# Computed minimum direct gap and effective electron mass of selected crystals of space group Pm

We calculated the minimum direct gap and effective electron mass of 19 crystals of space group Pm with r2SCAN in GPAW, and the table summarizes the results. The mean atomic mass in the table is not a result of the calculations. It follows directly from the formula.

```
crystal,minimum direct gap (eV),electron mass (mₑ),mean atomic mass (u)
Zn7HgTe8,1.316,0.10,104.94
KNaH4N2,2.385,0.45,11.77
AlInAsP,1.476,0.13,61.92
LaLuSc2O6,3.801,1.41,49.98
Si4GeSnN8,3.458,0.46,29.70
Rb4ZnHgCl8,3.603,0.87,63.67
Ca2Br3Cl,5.118,0.80,59.22
LaLuAl2O6,2.837,0.57,46.38
Mg3Zn2CdS6,2.725,0.23,42.37
Cd2Ag4GeSnS8,0.870,0.15,69.01
AlIn7N8,0.336,0.05,58.92
Zn2TeSe,1.506,0.12,84.33
SiGe5N8,3.092,0.30,35.95
Si3Ge3N8,4.012,0.36,29.59
Mg3ZnSeS3,3.255,0.23,39.18
MgZn2CdO4,1.191,0.22,41.43
CsKGe2Br6,3.555,0.59,79.67
AlIn3P4,1.601,0.13,61.92
Mg3Zn2Cd3Se8,1.783,0.15,73.29
```

The minimum direct gap and the effective electron mass tend to go together in this table: a larger minimum direct gap usually comes with a larger effective electron mass. The trend does not hold for Zn2TeSe and Cd2Ag4GeSnS8. The minimum direct gap is 1.506 eV for Zn2TeSe and 0.870 eV for Cd2Ag4GeSnS8, while the effective electron mass is 0.12 mₑ and 0.15 mₑ respectively, so the effective electron mass of Zn2TeSe is smaller. If we separate out the 3 crystals that contain oxygen, their mean effective electron mass comes to 0.73 mₑ, against 0.32 mₑ for the rest. The effective electron mass ranges from 0.05 mₑ for AlIn7N8 to 1.41 mₑ for LaLuSc2O6.